Computed density of states near the Fermi level and defect formation energy for a set of point defects in crystals that contain tungsten

Here the calculated density of states near the Fermi level and defect formation energy are shown for 14 point defects in crystals that contain tungsten. The values come from PBEsol calculations carried out in VASP.

```
crystal   crystal structure                                                                                     defect  DOS within 0.4 eV of the Fermi level (states/eV per atom)  defect formation energy (eV)
WSiC2                  P3m1  C-on-W antisite (site 2 of 2), −0.5% biaxial strain in the (0001) plane, cell of 32 atoms                                                       0.30                          1.98
WMoN2                  P3m1                                                  W vacancy (site 2 of 2), cell of 31 atoms                                                       0.36                         -0.81
W2Si3Ge                P2/m                           Ge-on-Si antisite (next to 1 Ge, 4 Si and 5 W), cell of 24 atoms                                                       0.17                          0.74
CsW3O9               P6/mmm                                                                W vacancy, cell of 25 atoms                                                       0.63                         15.91
TiWCS                 P-6m2                                                  S vacancy (next to 6 W), cell of 31 atoms                                                       0.39                          0.86
W2As3                  C2/m                                                  W vacancy (8-fold site), cell of 29 atoms                                                       0.42                          1.51
WMo3                   R-3m                                                         Mo-on-W antisite, cell of 32 atoms                                                       0.61                          0.01
W3Mo5                  C2/m                                  Mo-on-W antisite (next to 4 Mo and 4 W), cell of 32 atoms                                                       0.59                         -0.03
W2Mo              CdI2 type                                                         W-on-Mo antisite, cell of 27 atoms                                                       0.52                          0.01
Zr4WC5                 R-3m                                                 Zr vacancy (site 2 of 2), cell of 29 atoms                                                       0.39                          9.46
W7Mo                  P-4m2                                                         W-on-Mo antisite, cell of 32 atoms                                                       0.46                         -0.08
Ta2WMoN4               P3m1                                           W-on-Ta antisite (site 2 of 2), cell of 32 atoms                                                       0.30                          1.43
TiWSi4                 F222                                                                W vacancy, cell of 35 atoms                                                       0.35                          2.68
NbWSi3Ge                 Pm                                        W vacancy (next to 4 Ge and 6 Si), cell of 23 atoms                                                       0.40                          3.68
```

In this table, the density of states near the Fermi level and the defect formation energy show no clear relation to each other. At 0.63 states/eV per atom, the density of states near the Fermi level of the W vacancy in CsW3O9 is the highest in this set, while the Ge-on-Si antisite in W2Si3Ge has the lowest density of states near the Fermi level, 0.17 states/eV per atom.

Defect energies in this workflow are for neutral defects, where atoms are exchanged with the pure elements.